**Computed longitudinal speed of sound and elastic constant C13: crystals that contain gallium**

In the table, 9 crystals that contain gallium are given with their longitudinal speed of sound and elastic constant C13, which were obtained from PBEsol calculations in VASP.

| crystal | longitudinal speed of sound (km/s) | C13 (GPa) |
|---|---|---|
| ScAlGaN3 (I4mm) | 9.1 | 159.67 |
| GaBN2 (P3m1) | 9.0 | 108.17 |
| ScGaB2N4 (P-42m) | 8.8 | 165.82 |
| Ga3P2N (P3m1) | 6.0 | 53.20 |
| ZnGa2S4 (I-4) | 4.8 | 37.20 |
| Ga2In3As3P2 (R3m) | 4.6 | 35.12 |
| AlGaIn2As4 (P3m1) | 4.5 | 31.92 |
| Ga5InSb6 (P3m1) | 3.9 | 23.07 |
| Ga2BiAs (P3m1) | 3.6 | 25.27 |

When the crystals are compared by longitudinal speed of sound, those with the higher values are mostly found to have a higher elastic constant C13 too. This does not hold for every pair. ScAlGaN3 has a higher longitudinal speed of sound than ScGaB2N4 (9.1 km/s against 8.8 km/s), but a lower elastic constant C13 (159.67 GPa against 165.82 GPa).

Calculations of this kind do not show whether all of these crystals can be made. Some of them exist only on paper.